Table of formation energies: crystals of three elements

This table holds calculated formation energies for 17 crystals of three elements. The calculations were done in GPAW 26.7.0 at the PBEsol level. Unlike the other columns, the mean atomic mass is taken from the formula, not from the calculations.

| crystal | structure | formation energy (eV/atom) | mean atomic mass (u) |
|---|---|---|---|
| ScGaO3 | R3c | −2.739 | 33 |
| ZnSnO3 | R3m | −1.462 | 46 |
| HfTiSe4 | R-3m | −0.905 | 90 |
| BaAu2Se2 | I4/mmm | −0.674 | 138 |
| CaMoSe4 | I4_1/a | −0.643 | 75 |
| Zn3CdSe4 | Pm | −0.627 | 78 |
| Rb3Ag3As2 | R-3m | −0.317 | 91 |
| NaMgPt4 | P-6 | −0.283 | 138 |
| BiSbSe3 | C2 | −0.230 | 114 |
| CuSbS2 | Pmn2_1 | −0.221 | 62 |
| Sn2NO | R-3m | −0.153 | 67 |
| CuAuSn2 | P-31m | −0.147 | 124 |
| Ga3In2Sb5 | Imm2 | −0.103 | 105 |
| MnFe6Co | Pmm2 | −0.011 | 56 |
| NaAg4P2 | R-3m | −0.009 | 74 |
| SiGe4Sn | P3m1 | 0.057 | 73 |
| Si3Ge3Pb2 | Cm | 0.203 | 90 |

Of the crystals in the table, Si3Ge3Pb2 has the highest formation energy (0.203 eV/atom) and ScGaO3 the lowest (−2.739 eV/atom). The mean atomic mass does not follow the formation energy in any clear way here. Averaged over the 3 crystals that contain oxygen, the formation energy is −1.451 eV/atom. The remaining crystals give a mean of −0.279 eV/atom.